# Density of states near the Fermi level and lattice parameter b across crystals of space group Pm that contain boron

For 13 crystals of space group Pm that contain boron, I give the density of states near the Fermi level and lattice parameter b below. These are calculated values, obtained with PBE as implemented in VASP.

```
crystal    DOS within 0.2 eV of the Fermi level (states/eV per atom)  b (Å)
AuB3As3                                                         0.23   4.14
InB3Sb4                                                         0.16   3.83
InBSbAs                                                         0.33   3.62
Zr3VB4                                                          0.61   3.17
Hf3VB4                                                          0.47   3.15
Nb3VB4                                                          0.25   3.13
Ta3VB4                                                          0.24   3.13
Ti3NbB4                                                         0.47   3.07
NdFe3B4                                                         0.87   3.05
CoNi2RuB4                                                       0.40   3.05
Ti3VB4                                                          0.49   3.02
Fe2CoNiB4                                                       0.49   2.98
Fe3OsB4                                                         0.72   2.96
```

Where the lattice parameter b is larger, the density of states near the Fermi level is usually lower. Compare Zr3VB4 with CoNi2RuB4: Zr3VB4 has the larger lattice parameter b (3.17 Å versus 3.05 Å), but a density of states near the Fermi level (0.61 states/eV per atom) that is higher than that of CoNi2RuB4 (0.40 states/eV per atom).

The tendency also fails for NdFe3B4 and Fe2CoNiB4. I get 3.05 Å and 2.98 Å for the lattice parameter b, so NdFe3B4 has the larger lattice parameter b, but I get 0.87 states/eV per atom and 0.49 states/eV per atom for the density of states near the Fermi level, so its density of states near the Fermi level is higher. The crystals that contain iron, 3 in number, average 0.69 states/eV per atom in density of states near the Fermi level, while the rest average 0.36 states/eV per atom. Zr3VB4 and Ta3VB4 share almost the same lattice parameter b, at 3.17 Å and 3.13 Å, but their density of states near the Fermi level differs, 0.61 states/eV per atom for Zr3VB4 and 0.24 states/eV per atom for Ta3VB4. NdFe3B4 has the highest density of states near the Fermi level here (0.87 states/eV per atom), while InB3Sb4 has the lowest (0.16 states/eV per atom).